For 11 crystals that contain sulfur, the band gap, shear modulus and effective hole mass were calculated with rVV10 using the unnamed code, and the results are given below.

| crystal | structure | band gap (eV) | shear modulus (GPa) | hole mass (mₑ) |
|---|---|---|---|---|
| V2Pd3S8 | P-3m1 | 0.82 | 8.4 | 1.1 |
| InSbS | C2/m | 0.54 | 9.8 | 0.4 |
| Hg3BiSbS2Cl8 | Cm | 2.66 | 10.3 | 2.3 |
| Ga4Te3S | Cm | 0.41 | 15.8 | 0.3 |
| Ga4TeSe2S | Cm | 0.39 | 17.2 | 0.2 |
| SiGe3S8 | I-42m | 0.75 | 17.9 | 1.2 |
| Si3GeS8 | I-42m | 0.96 | 19.6 | 1.0 |
| Ge4Se3S | R3m | 0.44 | 22.1 | 0.2 |
| W4Te5S3 | Cm | 0.68 | 28.7 | 1.5 |
| W2Te3S | Cm | 0.64 | 29.2 | 1.4 |
| W3MoS8 | P-6m2 | 0.81 | 38.2 | 0.7 |

Of all entries, W3MoS8 has the highest shear modulus, 38.2 GPa, and V2Pd3S8 the lowest, 8.4 GPa. No clear tendency links the shear modulus of these crystals to their effective hole mass. The 3 crystals that contain tungsten have a mean shear modulus of 32.0 GPa, the others a mean of 15.1 GPa.